Calculated net spin moment per atom, degree of spin polarisation near the Fermi level and density of states near the Fermi level are given here for 9 crystals that contain oxygen. The method is r2SCAN, and the program is GPAW. Relaxation of the structures was done separately, with PBE. The mean atomic mass is not a calculated result. It follows from the formula.

| crystal | structure | net moment per atom (μB) | mean atomic mass (u) | degree of spin polarisation (%) | DOS within 0.2 eV of the Fermi level (states/eV per atom) |
|---|---|---|---|---|---|
| Mn2TeO | P3m1 | 2.2 | 63.37 | 35 | 0.456 |
| LiCuPt2O6 | R32 | 0.2 | 55.66 | 78 | 0.347 |
| La2MnCoO6 | Fm-3m | 0.6 | 48.77 | 100 | 0.458 |
| Sr2RuO4 | I4/mmm | 0.3 | 48.62 | 88 | 0.200 |
| Sr2TiRuO6 | I4/m | 0.2 | 42.02 | 100 | 0.218 |
| SrCaCo2O4 | I4/mmm | 0.6 | 38.70 | 82 | 0.608 |
| TiNbO4 | I-4m2 | 0.1 | 34.13 | 78 | 0.429 |
| MnO2 | fluorite | 1.0 | 28.98 | 100 | 0.299 |
| LiScFe2O4 | P4/mmm | 0.8 | 28.45 | 57 | 0.266 |

Sorting the table by the density of states near the Fermi level does not bring the net spin moments per atom into any clear order. Split the table by whether the crystals contain manganese. The 3 that do have a mean net spin moment per atom of 1.3 μB. The others have a mean of 0.4 μB.

At 2.2 μB, Mn2TeO has the largest net spin moment per atom in the table. At the other end stands TiNbO4, with 0.1 μB. The crystals Mn2TeO and La2MnCoO6 have nearly the same density of states near the Fermi level, 0.456 states/eV per atom and 0.458 states/eV per atom. Their net spin moment per atom differs clearly, with 2.2 μB for Mn2TeO and 0.6 μB for La2MnCoO6.